Calculations with SevenNet-l3i5 in SevenNet supplied the lattice parameter a, formation energy and density of the 9 crystals of space group P4/nmm that contain antimony shown in the table.

```json
[
  {"crystal": "NaMgSb", "a (Å)": 4.65, "formation energy (eV/atom)": -0.52, "density (g/cm³)": 3.4},
  {"crystal": "LaAgSb2", "a (Å)": 4.44, "formation energy (eV/atom)": -0.76, "density (g/cm³)": 7.6},
  {"crystal": "CsHfSb", "a (Å)": 4.43, "formation energy (eV/atom)": -0.39, "density (g/cm³)": 5.6},
  {"crystal": "SrSbP", "a (Å)": 4.43, "formation energy (eV/atom)": -0.71, "density (g/cm³)": 4.6},
  {"crystal": "CeAgSb2", "a (Å)": 4.42, "formation energy (eV/atom)": -0.67, "density (g/cm³)": 8.0},
  {"crystal": "YAgSb2", "a (Å)": 4.35, "formation energy (eV/atom)": -0.63, "density (g/cm³)": 7.4},
  {"crystal": "ThSbSe", "a (Å)": 4.29, "formation energy (eV/atom)": -1.26, "density (g/cm³)": 8.9},
  {"crystal": "LaZnSbO", "a (Å)": 4.25, "formation energy (eV/atom)": -1.77, "density (g/cm³)": 6.5},
  {"crystal": "Pt2Sb", "a (Å)": 4.07, "formation energy (eV/atom)": -0.28, "density (g/cm³)": 15.1}
]
```

NaMgSb shows the largest lattice parameter a in the table (4.65 Å), while Pt2Sb shows the smallest lattice parameter a (4.07 Å). A larger lattice parameter a tends to go with a lower density, although not in every case. One departure from the trend concerns CeAgSb2 and LaZnSbO. The lattice parameter a is 4.42 Å for CeAgSb2 and 4.25 Å for LaZnSbO, while the density is 8.0 g/cm³ and 6.5 g/cm³ respectively, so the density of CeAgSb2 is higher.